Crystals of space group R3m that contain selenium: elastic constant C33, elastic constant C12 and minimum optical phonon frequency

What follows is a table of 10 crystals of space group R3m that contain selenium. The elastic constant C33, elastic constant C12 and minimum optical phonon frequency in it were calculated at the PET-MAD-S 1.6+D3(BJ) level with UPET.

| crystal | C33 (GPa) | C12 (GPa) | min. optical phonon at Γ (cm⁻¹) |
|---|---|---|---|
| Zn3Be2SeS4 | 172 | 56.1 | 50 |
| Zn4SnSe2S3 | 114 | 41.4 | 20 |
| Zn5Te3Se2 | 104 | 35.4 | 34 |
| ZnHgTeSe | 92 | 31.7 | 28 |
| Cd3Hg2Se2S3 | 82 | 46.8 | 16 |
| Hg7Se3S4 | 81 | 46.9 | 13 |
| MgHgTeSe | 70 | 34.8 | 36 |
| Hg4Te3Se | 70 | 34.7 | 12 |
| InBiTeSe2 | 42 | 57.7 | 31 |
| MoSe2 | 40 | 26.3 | 160 |

There is no clear trend linking minimum optical phonon frequency and elastic constant C12 among the entries here. The minimum optical phonon frequency ranges from 12 cm⁻¹ for Hg4Te3Se up to 160 cm⁻¹ for MoSe2. Among the 5 crystals that contain mercury, the mean minimum optical phonon frequency is 21 cm⁻¹. The remaining crystals give 59 cm⁻¹.